**Computed density and lattice parameter a for crystals of the Cu3Au type**

This table lists the density and lattice parameter a of 13 crystals of the Cu3Au type, calculated with PET-OMat-S in UPET 0.3.1. The mean atomic mass is taken from the formula rather than from the calculations.

| crystal | mean atomic mass (u) | density (g/cm³) | a (Å) |
|---|---|---|---|
| Sr3Ca | 76 | 2.44 | 5.905 |
| Mg3Pd | 45 | 4.00 | 4.208 |
| Cr3Ge | 57 | 7.64 | 3.677 |
| NbZn3 | 72 | 7.83 | 3.942 |
| TiAg3 | 93 | 8.54 | 4.165 |
| Ni3Cu | 60 | 9.07 | 3.527 |
| NbCo3 | 67 | 9.25 | 3.644 |
| Co3Ru | 69 | 10.01 | 3.586 |
| NbRh3 | 100 | 11.26 | 3.898 |
| FeRu3 | 90 | 11.42 | 3.738 |
| Pt3Sn | 176 | 17.48 | 4.059 |
| TiIr3 | 156 | 17.82 | 3.875 |
| NbIr3 | 167 | 18.33 | 3.929 |

Crystals with a higher density tend to have a higher mean atomic mass as well. Compare Ni3Cu with Sr3Ca. Although the density of Ni3Cu is higher (9.07 g/cm³ against 2.44 g/cm³), its mean atomic mass is lower, at 60 u against 76 u. Why is Sr3Ca less dense than Ni3Cu when its atoms are heavier? Its volume per atom is 51.47 Å³, against 10.97 Å³ for Ni3Cu. Density is mean atomic mass divided by that volume, so the larger volume decides it. The highest density in the table belongs to NbIr3, at 18.33 g/cm³, and the lowest density belongs to Sr3Ca, at 2.44 g/cm³. Here the density rises steadily as one element moves down its group: NbCo3 9.25 g/cm³, NbRh3 11.26 g/cm³, NbIr3 18.33 g/cm³.